### Calculated band gap, effective hole mass and effective electron mass for crystals of three elements

Calculations with PBEsol in SIESTA 5.4.2 provide the band gap, effective hole mass and effective electron mass of 13 crystals of three elements, which are given in the table below. Before the present calculations, all structures were relaxed with HSE06. The column with the mean atomic mass requires no calculation, since it is determined by the formula alone.

<table>
<tr><th>crystal</th><th>structure</th><th>band gap (eV)</th><th>hole mass (mₑ)</th><th>electron mass (mₑ)</th><th>mean atomic mass (u)</th></tr>
<tr><td>ScInS2</td><td>P6_3/mmc</td><td>0.40</td><td>0.287</td><td>0.394</td><td>56</td></tr>
<tr><td>HfCu2Se3</td><td>C2/m</td><td>0.65</td><td>0.474</td><td>0.967</td><td>90</td></tr>
<tr><td>Ba3SnO4</td><td>Amm2</td><td>1.54</td><td>0.685</td><td>1.069</td><td>74</td></tr>
<tr><td>RbPbBr3</td><td>cubic perovskite</td><td>1.59</td><td>0.149</td><td>0.200</td><td>106</td></tr>
<tr><td>CsPbBr3</td><td>cubic perovskite</td><td>1.62</td><td>0.155</td><td>0.204</td><td>116</td></tr>
<tr><td>MgZn3Se4</td><td>Cc</td><td>1.63</td><td>0.355</td><td>0.120</td><td>67</td></tr>
<tr><td>CuBSe2</td><td>I-42d</td><td>1.67</td><td>0.402</td><td>0.400</td><td>58</td></tr>
<tr><td>Ba8S7O</td><td>P-3m1</td><td>1.87</td><td>0.453</td><td>0.490</td><td>84</td></tr>
<tr><td>Ba4SO3</td><td>Cmce</td><td>2.01</td><td>0.616</td><td>0.487</td><td>79</td></tr>
<tr><td>SrSiO3</td><td>cubic perovskite</td><td>2.86</td><td>0.840</td><td>0.442</td><td>33</td></tr>
<tr><td>NbBiO4</td><td>I4_1/a</td><td>2.87</td><td>1.286</td><td>0.935</td><td>61</td></tr>
<tr><td>ScNbO4</td><td>I4_1/a</td><td>3.36</td><td>1.761</td><td>1.714</td><td>34</td></tr>
<tr><td>LuNbO4</td><td>I4_1/a</td><td>3.74</td><td>1.998</td><td>1.998</td><td>55</td></tr>
</table>

Of the crystals listed, LuNbO4 has the largest effective hole mass, 1.998 mₑ, and RbPbBr3 the smallest, 0.149 mₑ. In general, a larger effective electron mass goes together with a larger effective hole mass. Not every pair follows this pattern. For HfCu2Se3 the effective electron mass is 0.967 mₑ and for SrSiO3 it is 0.442 mₑ, so HfCu2Se3 has the larger effective electron mass, yet the effective hole mass of HfCu2Se3, 0.474 mₑ, is smaller than the 0.840 mₑ of SrSiO3. A further exception is found when Ba3SnO4 is compared with NbBiO4: Ba3SnO4 has the larger effective electron mass (1.069 mₑ against 0.935 mₑ), yet its effective hole mass is smaller than that of NbBiO4 (0.685 mₑ against 1.286 mₑ). Separating the 3 crystals that contain niobium from the others gives mean effective hole masses of 1.682 mₑ and 0.442 mₑ, respectively.